# Table of volumes per atom for crystals of space group Pmm2 that contain tin

For 12 crystals of space group Pmm2 that contain tin, the volumes per atom were calculated with MACE-MPA-0 using MACE. The values are given below. Unlike the other columns, the mean atomic mass is taken from the formula rather than from the calculations.

\begin{tabular}{lrr}
\hline
crystal & volume per atom (Å³) & mean atomic mass (u) \\
\hline
SiGe2SnO8 & 10.00 & 35.0 \\
Co5CuSn2 & 13.16 & 74.5 \\
AuSn2PO6 & 13.53 & 56.1 \\
RuSnPb2O6 & 13.70 & 73.0 \\
WSnO5 & 14.57 & 54.6 \\
ZrSn2Pb3O9 & 14.60 & 72.9 \\
BaHf2SnO6 & 14.84 & 70.9 \\
SrZr2SnO6 & 15.03 & 48.5 \\
CuAg2Sn & 17.86 & 99.5 \\
HfSiSnC & 17.93 & 84.3 \\
NbAg5Sn2 & 19.33 & 108.7 \\
Lu4CoSn8 & 24.17 & 131.4 \\
\hline
\end{tabular}

A higher mean atomic mass mostly goes together with a larger volume per atom in this table. An exception is found for Co5CuSn2 and SrZr2SnO6: Co5CuSn2 has the higher mean atomic mass of the two (74.5 u against 48.5 u), yet its volume per atom is smaller (13.16 Å³ against 15.03 Å³). In terms of volume per atom, Lu4CoSn8 comes out on top with 24.17 Å³, and SiGe2SnO8 at the bottom with 10.00 Å³. Calculations of this kind do not show whether all of these crystals can actually be made, and some of them exist only on paper.